This table contains calculated values of electron affinity, ionisation energy and mean nearest-neighbour distance for 12 films with (100) faces. All calculations were done in VASP using PBEsol.

<table>
<tr><th>crystal</th><th>crystal structure</th><th>film</th><th>electron affinity (eV)</th><th>ionisation energy (eV)</th><th>mean nearest-neighbour distance (Å)</th></tr>
<tr><td>TiSiO4(100)</td><td>Cmmm</td><td>15.6 Å</td><td>6.6</td><td>7.518</td><td>1.79</td></tr>
<tr><td>TiGeO4(100)</td><td>Pmn2_1</td><td>7.3 Å</td><td>4.5</td><td>6.113</td><td>1.81</td></tr>
<tr><td>Al4GaP5(100)</td><td>Imm2</td><td>7.7 Å</td><td>4.4</td><td>5.692</td><td>2.33</td></tr>
<tr><td>Al3In2AsP4(100)</td><td>Imm2</td><td>6.0 Å</td><td>5.0</td><td>5.449</td><td>2.40</td></tr>
<tr><td>Al2GaAs2P(100)</td><td>Imm2</td><td>5.9 Å</td><td>5.1</td><td>5.332</td><td>2.40</td></tr>
<tr><td>In2PN(100)</td><td>Pmn2_1</td><td>7.6 Å</td><td>4.4</td><td>5.285</td><td>2.21</td></tr>
<tr><td>Ga2AsP(100)</td><td>Pmn2_1</td><td>5.9 Å</td><td>5.0</td><td>5.200</td><td>2.37</td></tr>
<tr><td>CuSbS2(100)</td><td>Pnma</td><td>6.0 Å</td><td>4.8</td><td>5.017</td><td>2.35</td></tr>
<tr><td>MgSiN2(100)</td><td>Pna2_1</td><td>10.6 Å</td><td>2.6</td><td>4.828</td><td>1.78</td></tr>
<tr><td>Ga3SbAs2(100)</td><td>Imm2</td><td>8.2 Å</td><td>4.0</td><td>4.812</td><td>2.47</td></tr>
<tr><td>Mg4ZnO5(100)</td><td>–</td><td>9 Å, Mg at the surface</td><td>4.3</td><td>4.414</td><td>1.97</td></tr>
<tr><td>YSc2InN4(100)</td><td>I-4m2</td><td>6.9 Å</td><td>2.9</td><td>3.758</td><td>2.22</td></tr>
</table>

The electron affinity ranges from 2.6 eV for MgSiN2(100) to 6.6 eV for TiSiO4(100). There is a tendency for the ionisation energy to be higher in crystals whose electron affinity is larger. One exception is Ga2AsP(100). Its electron affinity is larger than that of Al4GaP5(100) (5.0 eV against 4.4 eV), but its ionisation energy, 5.200 eV, is lower than that of Al4GaP5(100), 5.692 eV. The mean electron affinity is 3.3 eV for the 3 crystals that contain nitrogen and 4.9 eV for all other crystals in the table.